For 10 crystals of space group P3m1 that contain hydrogen the calculated minimum direct gaps are given below. The calculations used HSE06@PBE and were run in GPAW 26.7.0. All structures had first been relaxed using PBEsol. The mean atomic mass is not a calculated result. It follows directly from the formula. Whether all of these crystals can be made is not something these calculations can tell. Some exist only on paper.

| crystal | minimum direct gap (eV) | mean atomic mass (u) |
|---|---|---|
| KLaZnH6 | 3.1 | 27.72 |
| KLuZnH6 | 2.6 | 31.72 |
| CaGaSiH | 1.8 | 34.72 |
| SrAlSiH | 1.8 | 35.92 |
| CaGaGeH | 1.6 | 45.86 |
| CaGaSnH | 1.6 | 57.38 |
| BaGaSiH | 1.5 | 59.04 |
| BaGaGeH | 0.6 | 70.17 |
| BaGaSnH | 0.9 | 81.69 |
| BaTlSiH | 0.4 | 92.70 |

- There is a tendency for the minimum direct gap to go down as the mean atomic mass goes up, with some exceptions.
- Compare BaGaSnH and BaGaGeH: mean atomic mass 81.69 u and 70.17 u, minimum direct gap 0.9 eV and 0.6 eV. Here the crystal with the higher mean atomic mass has the larger minimum direct gap, against the trend.
- The minimum direct gap is largest for KLaZnH6, with 3.1 eV, and smallest for BaTlSiH, with 0.4 eV.